Calculated densities of states near the Fermi level are given here for 15 crystals of space group Cm. The method is r2SCAN, and the program is GPAW 26.7.0. Mean atomic masses come from the chemical formula alone.

```
crystal      mean atomic mass (u)  DOS within 0.2 eV of the Fermi level (states/eV per atom)
ZrCu                           77                                                      0.884
Al3Cu3Ru4                      68                                                      0.863
NbMoAs4                        81                                                      0.466
Zr2HfMoC2N2                    64                                                      0.455
Ta5VN3                        111                                                      0.382
Al5CoCu                        37                                                      0.319
Al4SbN3                        34                                                      0.233
AlB3Sb2N2                      41                                                      0.197
TaNb3AsP3                      78                                                      0.123
SiGe4C5                        38                                                      0.101
Si3GeC6                        23                                                      0.082
WMo2Si5Ge                      65                                                      0.075
Si5GePb2                       78                                                      0.063
Si3Ge5C2                       47                                                      0.059
HfW2MoSi5                      87                                                      0.048
```

At 0.884 states/eV per atom, ZrCu has the highest density of states near the Fermi level in the table. At the other end stands HfW2MoSi5, with 0.048 states/eV per atom. No clear link between the density of states near the Fermi level and the mean atomic mass appears in these data. In the table, 3 crystals contain copper. Their mean density of states near the Fermi level is 0.689 states/eV per atom, against 0.190 states/eV per atom for the rest.